The following table summarizes calculated densities for 8 crystals of space group C222. The calculations employed PBEsol as implemented in GPAW. The mean atomic mass listed in the table is derived from the composition rather than from the calculations.

```
crystal,mean atomic mass (u),density (g/cm³)
Si2Ge3Sn,65,4.6
Ti2Si3Ge,42,4.9
Nb2MoSi6,50,5.9
Al8NiAgIr2,64,6.8
WMo2Si6,60,7.6
Al8CuPtIr2,72,7.6
Ta2NbSi2Ge4,89,9.6
Hf2TaSi2Ge4,98,10.0
```

The highest density in the table, 10.0 g/cm³, belongs to Hf2TaSi2Ge4, and the lowest, 4.6 g/cm³, to Si2Ge3Sn. A higher mean atomic mass is, for the most part, accompanied by a higher density. This tendency is not without exceptions. Although Si2Ge3Sn has the higher mean atomic mass (65 u against 50 u for Nb2MoSi6), its density of 4.6 g/cm³ is lower than that of Nb2MoSi6, 5.9 g/cm³. That Si2Ge3Sn is less dense than Nb2MoSi6 while having heavier atoms is explained entirely by its larger volume per atom, which is 23.5 Å³ for Si2Ge3Sn and 14.0 Å³ for Nb2MoSi6. With mean atomic mass values of 65 u and 64 u, Si2Ge3Sn and Al8NiAgIr2 are nearly matched, yet their density is 4.6 g/cm³ and 6.8 g/cm³, respectively.